**Band gaps across a set of crystals that contain strontium**

In this section we turn to 11 crystals that contain strontium, whose band gaps were calculated with HSEsol using VASP and are set out in the table below. All structures had first been relaxed with HSE06, and the present calculations were carried out on these relaxed structures. The column of mean atomic masses is derived from the formulae and does not depend on the calculations.

| crystal | band gap (eV) | mean atomic mass (u) |
|---|---|---|
| Sr2TaAlO6 (Fm-3m) | 5.11 | 47.9 |
| Sr2VAlO6 (Fm-3m) | 2.57 | 34.9 |
| SrCaTi2O6 (I-42m) | 3.58 | 31.9 |
| SrTiO3 (I4/mcm) | 3.27 | 36.7 |
| SrSc2HfO6 (P4/mmm) | 2.81 | 45.2 |
| Sr2NbAlO6 (Fm-3m) | 4.54 | 39.1 |
| SrSc2TiO6 (P4/mmm) | 0.89 | 32.1 |
| SrSc2ZrO6 (P4/mmm) | 2.53 | 36.5 |
| Sr5TeSe4 (I4/m) | 2.82 | 88.2 |
| Sr2MgSb2 (Cmc2_1) | 1.35 | 88.6 |
| Sr2HfSe4 (I4/mmm) | 0.79 | 95.7 |

Among these crystals the band gap is largest for Sr2TaAlO6, at 5.11 eV, and smallest for Sr2HfSe4, at 0.79 eV. The mean atomic mass and the band gap of these crystals do not appear to be related in any clear way.